Calculations with r2SCAN in VASP provided the effective electron mass, band gap and effective hole mass of 14 crystals of space group Pm, which are presented in the following table. The geometries were taken from an earlier relaxation with PBEsol. Unlike the other columns, the mean atomic mass is not a result of the calculations but is obtained from the formula of each crystal.

```
crystal     mean atomic mass (u)  electron mass (mₑ)  band gap (eV)  hole mass (mₑ)
Sc2GaBN4                    28.3               0.826          2.240             1.1
AlGaIn2Se4                  80.3               0.266          1.076             0.3
Mg2ZnCdSO3                  38.3               0.270          1.225             0.6
Sc2Al3B3N8                  19.7               1.370          2.490             1.3
Rb2TaNbO6                   54.1               0.583          2.450             1.7
Ta2NbVO10                   47.6               2.656          1.802             2.4
CdPbTeSO6                   57.5               1.082          2.695             1.2
ZrHfTiGeO8                  43.2               0.995          2.387             1.8
BaSrTe2O6                   57.6               1.619          2.370             0.7
Sc3BN4                      25.2               0.887          0.963             1.1
Si2GeSnO8                   31.3               0.356          3.031             1.4
AlGa2BN4                    29.2               0.307          3.382             0.6
GaInSeS                     73.9               0.327          1.140             0.5
ZnAl2SnN4                   36.8               0.199          1.219             0.6
```

The effective electron mass ranges from 0.199 mₑ for ZnAl2SnN4 to 2.656 mₑ for Ta2NbVO10. For most pairs of crystals in the table, the one with the larger effective electron mass also has the larger effective hole mass. One departure from the trend concerns BaSrTe2O6 and Rb2TaNbO6. With 1.619 mₑ against 0.583 mₑ, BaSrTe2O6 has the larger effective electron mass, but its effective hole mass (0.7 mₑ) is smaller than that of Rb2TaNbO6 (1.7 mₑ).